Calculated density, mean nearest-neighbour distance and minimum direct gap for crystals that contain potassium

In this section we look at 9 crystals that contain potassium, whose density, mean nearest-neighbour distance and minimum direct gap were calculated with PBEsol in VASP 6.6.1 and are given in the table below.

| crystal | structure | density (g/cm³) | mean nearest-neighbour distance (Å) | minimum direct gap (eV) |
|---|---|---|---|---|
| KInPI | R3m | 4.3 | 2.97 | 1.1 |
| KLaAsCl | R3m | 3.8 | 3.05 | 1.8 |
| K2TiCl6 | P2_1/c | 2.4 | 2.52 | 2.2 |
| KI | Cmcm | 3.4 | 3.48 | 3.7 |
| K2CO3 | C2/c | 2.5 | 1.77 | 3.9 |
| Cs2KScCl6 | Fm-3m | 3.0 | 2.79 | 4.1 |
| K3ZnCl5 | I4/mcm | 2.5 | 2.66 | 4.3 |
| K6BrCl5 | Cmmm | 2.5 | 3.25 | 4.4 |
| K4NaCl5 | Immm | 2.1 | 3.01 | 5.0 |

The minimum direct gap ranges from 1.1 eV for KInPI up to 5.0 eV for K4NaCl5. On the whole, crystals with a higher density tend to have a smaller minimum direct gap, although the trend is not without exceptions. Looking closely, Cs2KScCl6 and K2TiCl6 do not fit the pattern. The density is 3.0 g/cm³ for Cs2KScCl6 and 2.4 g/cm³ for K2TiCl6, while the minimum direct gap is 4.1 eV for Cs2KScCl6 and 2.2 eV for K2TiCl6, so the minimum direct gap of Cs2KScCl6 is larger.